**Density, lattice parameter a and formation energy computed for crystals of space group P4/nmm that contain antimony**

7 crystals of space group P4/nmm that contain antimony were calculated with MACE-MPA-0 in MACE 0.3.16. The table gives their density, lattice parameter a and formation energy.

| crystal | density (g/cm³) | a (Å) | formation energy (eV/atom) |
|---|---|---|---|
| Cu2Sb | 8.4 | 3.97 | 0.02 |
| LaSbSe2O | 5.9 | 4.10 | -1.76 |
| PrSbTe | 7.0 | 4.37 | -1.20 |
| LaSbTe | 6.8 | 4.43 | -1.31 |
| NaZnSb | 4.6 | 4.52 | -0.32 |
| SrCu2Sb2 | 6.6 | 4.64 | -0.44 |
| NaMgSb | 3.4 | 4.66 | -0.51 |

As a rule, the entries with larger lattice parameters a show lower densities. Counterexample: LaSbTe, lattice parameter a 4.43 Å, density 6.8 g/cm³, against LaSbSe2O, lattice parameter a 4.10 Å, density 5.9 g/cm³. The lattice parameter a is larger for LaSbTe, the density higher. NaMgSb has the largest lattice parameter a in the table, 4.66 Å, and Cu2Sb the smallest, 3.97 Å.